We used VASP with revPBE to calculate the formation energy and mean nearest-neighbour distance of 12 crystals that contain tantalum. The table shows what came out. Keep in mind that these calculations cannot show whether every one of these crystals can be made. Some are only known on paper.

```
crystal,formation energy (eV/atom),mean nearest-neighbour distance (Å)
TaCo2Ir (P4/mmm),-0.381,2.655
TaCo2Rh (P4/mmm),-0.324,2.644
Ta2SiC (R-3m),-0.379,2.336
Zr2TaWN2 (P4mm),-0.356,2.246
CaLaTa2O6 (Fm-3m),-2.587,2.204
Sr3LiTaO6 (R-3c),-2.692,2.183
Ti2TaWN2 (P4mm),-0.413,2.183
TaWMo2N2 (P4mm),-0.345,2.173
Ta2NbN3 (P-6),-1.036,2.096
TiTa2N3 (P-6),-1.151,2.081
Ta2RuN3 (P-6),-0.256,2.068
Ta2VN3 (P-6),-0.933,2.068
```

The formation energy ranges from -2.692 eV/atom for Sr3LiTaO6 up to -0.256 eV/atom for Ta2RuN3. Comparing the formation energy with the mean nearest-neighbour distance does not show a clear pattern for these crystals.